**Table of change in volume per atom and distance to the site's neighbours for point defects in crystals that contain antimony**

Below are the change in volume per atom and distance to the site's neighbours of 16 point defects in crystals that contain antimony. The calculations used PET-MAD-S 1.6+D3(BJ) as implemented in UPET.

```
crystal	crystal structure	defect	change in volume (%)	mean distance to neighbours (Å)
GaSb	wurtzite	25% Te	4.75	2.7826
Ga2SbP	P-4m2	Te-doped, cell of 32 atoms	2.64	2.7407
Al2Ga2Sb3As	Pm	12.5% Pb	1.97	2.8343
SbTe	P-3m1	16.7% Bi	1.29	2.9679
BiSb3Te5Se	R3m	Br-doped, cell of 40 atoms	0.95	3.0364
AlSb	Cmc2_1	Pb-doped, +0.5% biaxial strain in the (11-20) plane, cell of 32 atoms	0.89	2.8991
AlGaSbP	I2_12_12_1	12.5% Ge	0.84	2.4190
Al2SbP	P3m1	Si-doped, cell of 36 atoms	0.60	2.4383
Na2LiSbO4	P-6m2	Mg-doped, −1% biaxial strain in the (0001) plane, cell of 32 atoms	0.47	1.9920
Sb2S3	R-3m	12.5% Pb, −0.5% biaxial strain in the (0001) plane	0.38	2.8923
Sc2Ni2BiSb	R3m	Co-doped, cell of 24 atoms	-0.18	2.5951
InAlSb2	P3m1	Se-doped, cell of 36 atoms	-0.65	2.7456
Sb4Se3S3	P2_1/m	6.25% Cd	-1.31	2.8175
Sb4Te5Se	R3m	6.67% As	-1.72	2.7286
Sb2TeSe2	R-3m	25% Mg	-4.55	2.9389
Sb2Te3	R-3m	25% Mg	-5.81	2.9619
```

The distance to the site's neighbours does not follow the change in volume per atom in any clear way here. Of all entries, Br-doped BiSb3Te5Se has the largest distance to the site's neighbours (3.0364 Å) and Mg-doped Na2LiSbO4 the smallest distance to the site's neighbours (1.9920 Å).